**Crystals that contain niobium: calculated density, mean nearest-neighbour distance and formation energy**

For 17 crystals that contain niobium, the density, mean nearest-neighbour distance and formation energy were calculated with LDA using VASP 6.6.1, and the results are collected in the table below. The mean atomic mass is derived from the formula alone and is included for reference.

| crystal | structure | density (g/cm³) | mean nearest-neighbour distance (Å) | mean atomic mass (u) | formation energy (eV/atom) |
|---|---|---|---|---|---|
| TaNb | R-3m | 12.6 | 2.81 | 136.93 | 0.161 |
| Hf5Nb3 | Pm | 12.5 | 2.78 | 146.40 | 0.154 |
| Nb3Mo | Fm-3m | 9.4 | 2.78 | 93.67 | −0.067 |
| ZrNbSi2 | Pmmm | 6.2 | 2.64 | 60.08 | −0.490 |
| Nb2VMoSi8 | P4/mmm | 5.7 | 2.58 | 46.45 | −0.530 |
| NbP | NiAs type | 6.6 | 2.52 | 61.94 | −1.033 |
| TaNbCo6 | P4/mmm | 11.6 | 2.51 | 78.43 | −0.309 |
| Li2NbOsSe6 | R3 | 6.7 | 2.46 | 77.08 | −0.523 |
| Sr2ZrNbS2O4 | I4/m | 5.1 | 2.26 | 48.75 | −2.800 |
| TaNbC2 | Fd-3m | 11.4 | 2.21 | 74.47 | −0.653 |
| Nb5CN4 | R-3m | 8.5 | 2.18 | 53.26 | −1.275 |
| HfNb2Pb3O9 | Cmmm | 9.5 | 2.17 | 75.33 | −2.539 |
| CaNbO3 | cubic perovskite | 4.8 | 2.16 | 36.20 | −3.043 |
| SrCaNb2O6 | P4/mmm | 5.4 | 2.15 | 40.95 | −3.226 |
| ScNbPb2O6 | Amm2 | 8.1 | 2.02 | 64.83 | −2.654 |
| Nb3WO8 | C222 | 7.3 | 1.98 | 49.21 | −2.784 |
| LiNbO3 | R3c | 4.8 | 1.91 | 29.57 | −2.957 |

On the whole, the mean nearest-neighbour distance tends to rise with the formation energy. HfNb2Pb3O9 and Sr2ZrNbS2O4 go against this tendency. HfNb2Pb3O9 has the higher formation energy (−2.539 eV/atom against −2.800 eV/atom), yet its mean nearest-neighbour distance is smaller (2.17 Å against 2.26 Å). The largest mean nearest-neighbour distance in the table belongs to TaNb, at 2.81 Å, and the smallest to LiNbO3, at 1.91 Å.